**Table of calculated density and volume per atom: crystals that contain tin**

For 7 crystals that contain tin, the density and volume per atom were calculated with PET-OMat-S using UPET 0.3.1, and the results are given in the table. The mean atomic mass is not a result of the calculations but follows directly from the chemical formula.

```
crystal	density (g/cm³)	volume per atom (Å³)	mean atomic mass (u)
MoSnO4 (I4_1md)	6.3	12.284	46
Zn2CdSnO4 (P3m1)	5.9	15.099	53
ZnSnO2 (P-4m2)	5.6	15.902	54
Sn2SeS (Fd-3m)	5.5	26.365	87
Cs2SnPbI6 (Pmn2_1)	4.7	47.903	135
AuSnSb (P2_13)	9.4	25.690	146
CePtSn (Pnma)	10.8	23.185	151
```

In most cases, the mean atomic mass is higher where the volume per atom is larger. One deviation is seen for Sn2SeS compared with CePtSn: the volume per atom is larger for Sn2SeS (26.365 Å³) than for CePtSn (23.185 Å³), whereas the mean atomic mass of Sn2SeS (87 u) is lower than that of CePtSn (151 u). When the table is divided into the 3 crystals that contain oxygen and the others, mean volumes per atom of 14.428 Å³ and 30.786 Å³ are found, respectively.